**Band gaps for a set of crystals that contain germanium**

We calculated band gaps for 10 crystals that contain germanium. The method was HSEsol, and the program was VASP. All structures come from an earlier relaxation with r2SCAN. The mean atomic mass column is derived from the formula alone.

| crystal | structure | mean atomic mass (u) | band gap (eV) |
|---|---|---|---|
| ZrTi2GeO8 | Cm | 32.3 | 4.0 |
| Si12Ge3Sn | R3m | 42.1 | 0.4 |
| Ti2SiGeO8 | C2/m | 27.0 | 2.6 |
| CdGeAs2 | I-42d | 83.7 | 0.4 |
| Ge2SiN4 | spinel | 32.8 | 2.9 |
| Si2Ge | P3m1 | 42.9 | 1.0 |
| ZrTi3Si3Ge | Pm | 49.0 | 0.0 |
| Ge3P4 | P-43m | 48.8 | 0.7 |
| LiGeBO4 | I-4 | 22.1 | 6.7 |
| Mg2Ge | P-62m | 40.4 | 0.0 |

For the 3 crystals that contain oxygen, the mean band gap is 4.4 eV. For the rest it is 0.8 eV. Where the band gap is larger, the mean atomic mass is usually lower. The tendency does not hold for Ge3P4 and Mg2Ge. Ge3P4 has a larger band gap (0.7 eV vs. 0.0 eV). Its mean atomic mass is nonetheless higher (48.8 u vs. 40.4 u).